# Surface energy and minimum direct gap for a set of films that contain aluminium

All values in the table are calculated. They cover the surface energy and minimum direct gap of 10 films that contain aluminium and come from PBEsol runs in GPAW.

| crystal | crystal structure | film | surface energy (J/m²) | minimum direct gap (eV) |
|---|---|---|---|---|
| AlIn4As3P2(100) | C2 | 14.0 Å | 0.873 | 0.99 |
| AlP(11-20) | wurtzite | 11.6 Å | 0.908 | 1.73 |
| Al6SbAsP4(010) | Cm | 11.9 Å | 0.976 | 1.06 |
| Y3AlO6(010) | Cm | 5.2 Å | 1.019 | 2.74 |
| AlAgO2(11-20) | R-3m | 7.2 Å | 1.405 | 1.44 |
| AlBN2(100) | Pmn2_1 | 4.2 Å | 1.540 | 2.37 |
| TaAlO4(001) | P2/c | 7.3 Å | 1.707 | 2.98 |
| ScAlN2(11-20) | P3m1 | 5.0 Å | 1.732 | 1.82 |
| Al4N3F3(100) | C2 | 16.2 Å | 1.864 | 1.75 |
| Al2O3(11-20) | R-3c | 9.6 Å | 2.152 | 3.31 |

The minimum direct gap ranges from 0.99 eV for AlIn4As3P2(100) to 3.31 eV for Al2O3(11-20). Crystals with a larger minimum direct gap tend to have a higher surface energy as well. The tendency does not hold for Y3AlO6(010) against Al4N3F3(100): the minimum direct gap is larger for Y3AlO6(010) (2.74 eV against 1.75 eV), whereas its surface energy is lower (1.019 J/m² against 1.864 J/m²). For AlP(11-20) and Al4N3F3(100) the minimum direct gap is almost equal (1.73 eV, 1.75 eV), whereas the surface energy is 0.908 J/m² for one and 1.864 J/m² for the other. Averaged over the 3 crystals that contain phosphorus, the minimum direct gap is 1.26 eV. For the others it is 2.34 eV.